The Fermi velocity and density of states near the Fermi level of 10 crystals of two elements were obtained from PBEsol+SOC calculations run in Elk 10.4.9, and the results are tabulated here. Structural relaxation had been done beforehand with PBE. Unlike the other columns, the mean atomic mass followed directly from the chemical formula.

| crystal | structure | mean Fermi velocity (×10⁵ m/s) | DOS within 0.2 eV of the Fermi level (states/eV per atom) | mean atomic mass (u) |
|---|---|---|---|---|
| SnPb | zinc blende | 7.522 | 0.183 | 163.0 |
| TiGe | P4/nmm | 4.275 | 0.644 | 60.2 |
| WSe3 | ReO3 type | 5.336 | 0.755 | 105.2 |
| NbAl | P4/mmm | 5.489 | 0.528 | 59.9 |
| InS | rock salt | 7.504 | 0.513 | 73.4 |
| TiCu | P4/nmm | 3.638 | 0.618 | 55.7 |
| InSe | rock salt | 8.117 | 0.520 | 96.9 |
| TiNi | P4/nmm | 1.931 | 1.244 | 53.3 |
| AlW | P4/mmm | 7.259 | 0.566 | 105.4 |
| YAl3 | Cu3Au type | 7.371 | 0.338 | 42.5 |

The density of states near the Fermi level ranged from 0.183 states/eV per atom for SnPb to 1.244 states/eV per atom for TiNi. Crystals with a higher density of states near the Fermi level mostly had a lower Fermi velocity. WSe3 and TiCu went against this. With a density of states near the Fermi level of 0.755 states/eV per atom, WSe3 exceeded TiCu, at 0.618 states/eV per atom, yet the Fermi velocity of WSe3 was 5.336 ×10⁵ m/s and thus higher than the 3.638 ×10⁵ m/s of TiCu. A further exception was found for InSe and YAl3: InSe had the higher density of states near the Fermi level (0.520 states/eV per atom against 0.338 states/eV per atom), yet its Fermi velocity was higher than that of YAl3 (8.117 ×10⁵ m/s against 7.371 ×10⁵ m/s).